## Mean nearest-neighbour distance, band gap and density of crystals that contain tellurium

I ran PBE+D3(BJ) calculations in CP2K for 9 crystals that contain tellurium and collected their mean nearest-neighbour distance, band gap and density in the table below. Unlike the calculated columns, the mean atomic mass needs nothing beyond the formula.

| crystal | mean atomic mass (u) | mean nearest-neighbour distance (Å) | band gap (eV) | density (g/cm³) |
|---|---|---|---|---|
| TeO2 (P4_32_12) | 53 | 1.99 | 2.40 | 5.963 |
| Zn3CdTeS3 (Pmm2) | 67 | 2.42 | 0.89 | 4.785 |
| In2TeS2 (I4/mmm) | 84 | 2.83 | 0.00 | 5.924 |
| Zn2TeSe (Pmc2_1) | 84 | 2.51 | 1.08 | 5.453 |
| GaAuTeS (R3m) | 107 | 2.41 | 0.00 | 6.910 |
| InSbTe3 (C2/m) | 124 | 2.99 | 0.00 | 6.582 |
| LaInTe3 (P3m1) | 127 | 2.95 | 0.55 | 5.635 |
| HgCdTe2 (P-4m2) | 142 | 2.83 | 0.00 | 6.698 |
| AuTe2I (Pmma) | 145 | 2.88 | 0.00 | 7.800 |

Crystals with a larger band gap tend to have a lower density, though not in every case. An example against the trend: TeO2 has a larger band gap than Zn3CdTeS3, 2.40 eV compared with 0.89 eV, and still a higher density, 5.963 g/cm³ compared with 4.785 g/cm³. Band gaps from PBE+D3(BJ) usually underestimate the measured values.